# Crystals that contain arsenic, with longitudinal speed of sound and maximum zone-centre phonon frequency without LO shift

Below are 14 crystals that contain arsenic, each with its longitudinal speed of sound and maximum zone-centre phonon frequency without LO shift as calculated with SevenNet-0 in SevenNet 0.13.0.

| crystal | longitudinal speed of sound (km/s) | max. phonon at Γ, no LO shift (cm⁻¹) |
|---|---|---|
| Li2Pt4BiAsO8 (P4mm) | 3.34 | 577.3 |
| Al3BSbAs3 (Ima2) | 5.11 | 568.6 |
| Al2Ga4As3P3 (P-4m2) | 5.32 | 374.3 |
| AlGa3InAs5 (Imm2) | 4.24 | 320.2 |
| AlGa3Bi2As2 (Cm) | 3.25 | 313.2 |
| Al4Sb3As (Cm) | 4.41 | 306.2 |
| In5As4P (I-4) | 3.63 | 281.5 |
| FeAsI (Pmn2_1) | 4.92 | 276.5 |
| In3SbAsP (Imm2) | 3.47 | 273.8 |
| MnCoAs4 (P2/m) | 5.07 | 272.8 |
| VMnAs2 (P-3m1) | 4.28 | 251.6 |
| MnNiAs (half-Heusler) | 4.18 | 229.7 |
| SrMnNiAs2 (I-4m2) | 3.69 | 218.4 |
| Ga3InSb2As2 (Pm) | 3.51 | 197.6 |

In this table the longitudinal speed of sound and the maximum zone-centre phonon frequency without LO shift show no clear relation. The longitudinal speed of sound of Al3BSbAs3 is 5.11 km/s, that of MnCoAs4 5.07 km/s, close to each other. Yet the maximum zone-centre phonon frequency without LO shift is 568.6 cm⁻¹ for Al3BSbAs3 and 272.8 cm⁻¹ for MnCoAs4. The 4 crystals that contain indium have a mean longitudinal speed of sound of 3.71 km/s. The others average 4.36 km/s.